Table of substitution energy, change in volume per atom and distance to the site's neighbours for point defects in crystals that contain indium

With r2SCAN in the unnamed code, the substitution energy, change in volume per atom and distance to the site's neighbours were calculated for 7 point defects in crystals that contain indium, and the table collects the results.

```
crystal,crystal structure,defect,substitution energy (eV),change in volume (%),mean distance to neighbours (Å)
InAg3,Cu3Au type,"Cu-doped, cell of 32 atoms",0.33,-0.967,2.91
LuInAu2,Heusler,"Zn-doped, cell of 32 atoms",0.77,-0.331,2.98
Ga3In5Ir4,P-43m,"Ge-doped, cell of 24 atoms",0.34,-0.027,2.60
GaInAs2,R3m,"Si-doped, cell of 28 atoms",1.62,0.503,2.44
InNi3,Cu3Au type,"Pd-doped, cell of 32 atoms",-0.41,1.244,2.67
Sc2AlInO6,R3,"Cd-doped, cell of 40 atoms",7.13,3.288,2.22
InBO3,R-3c,"Hg-doped, cell of 40 atoms",10.09,4.372,2.01
```

In the table, the largest distance to the site's neighbours belongs to Zn-doped LuInAu2 (2.98 Å) and the smallest distance to the site's neighbours to Hg-doped InBO3 (2.01 Å). A larger distance to the site's neighbours mostly goes with a smaller change in volume per atom. An exception is Zn-doped LuInAu2: its distance to the site's neighbours is larger than that of Cu-doped InAg3 (2.98 Å against 2.91 Å), yet its change in volume per atom is larger (-0.331 % against -0.967 %).